Calculations with PBE in VASP 6.6.1 supply the density, volume per atom and band gap of the 10 crystals of space group P3m1 that contain oxygen shown below.

| crystal | density (g/cm³) | volume per atom (Å³) | band gap (eV) |
|---|---|---|---|
| Mg2CdCo3O6 | 5.890 | 10.2 | 0.000 |
| NaNbO2 | 5.256 | 11.7 | 0.000 |
| Mg4HfGeO8 | 4.729 | 11.9 | 3.378 |
| SrLiLaNb3O9 | 5.516 | 13.2 | 0.000 |
| YGaO3 | 5.170 | 13.3 | 1.105 |
| Zn2Cd3GeO6 | 5.862 | 15.0 | 0.000 |
| LaCuO2 | 5.724 | 17.0 | 0.000 |
| Cs2KScV2O8 | 3.840 | 17.9 | 3.054 |
| Rb2Al2BiSbO7 | 4.426 | 19.3 | 3.255 |
| LaGdTeO2 | 7.090 | 21.3 | 0.605 |

Of the crystals listed, 3 contain lanthanum. Their mean band gap is 0.202 eV, compared with 1.542 eV for the others. As a rule, the density and the band gap move in opposite directions in this table, although individual crystals may depart from this.

The tendency does not hold for LaGdTeO2 and NaNbO2. With a density of 7.090 g/cm³, LaGdTeO2 lies above NaNbO2 at 5.256 g/cm³, yet the band gap of LaGdTeO2 is larger, with 0.605 eV against 0.000 eV. The same irregularity appears in the comparison of Mg4HfGeO8 with Cs2KScV2O8. Here the density of Mg4HfGeO8 (4.729 g/cm³) is higher than that of Cs2KScV2O8 (3.840 g/cm³), and yet the band gap of Mg4HfGeO8 is larger, 3.378 eV against 3.054 eV.

Band gaps calculated with PBE are usually smaller than the measured values.